## Films that contain oxygen: band gap and electron affinity

For 10 films that contain oxygen I calculated the band gap and electron affinity with RPBE, using GPAW 26.7.0, and collected the results in the table below. The crystal structures were relaxed beforehand with PBE, not with the method used for these values.

| crystal | crystal structure | film | band gap (eV) | electron affinity (eV) |
|---|---|---|---|---|
| HfO2(010) | P2_1/c | 10.4 Å | 1.68 | 1.848 |
| TeO3(100) | Pnma | 5.3 Å | 0.66 | 7.086 |
| In2O3(0001) | R-3c | 12.3 Å | 1.28 | 4.939 |
| LaLuO3(11-20) | – | 8 Å, La at the surface | 2.61 | 1.334 |
| MgTi2O5(001) | Cmcm | 5.1 Å | 2.66 | 3.229 |
| Li2CO3(001) | C2/c | 8.7 Å | 4.87 | 0.994 |
| NaAgO(110) | half-Heusler | 6.0 Å | 0.50 | 3.237 |
| GeSnO4(100) | Cmmm | 9.8 Å | 0.59 | 7.011 |
| MgO(110) | – | 10 Å, Mg at the surface | 2.11 | 2.369 |
| SiO2(010) | Cc | 13.2 Å | 1.74 | 4.326 |

Of all the entries, Li2CO3(001) has the smallest electron affinity (0.994 eV), while TeO3(100) has the largest (7.086 eV). On the whole, electron affinity and band gap move in opposite directions here. Where the electron affinity is larger, the band gap is usually smaller. Compare TeO3(100) with NaAgO(110). Although TeO3(100) has the larger electron affinity, 7.086 eV against 3.237 eV, its band gap of 0.66 eV is larger than that of NaAgO(110), 0.50 eV.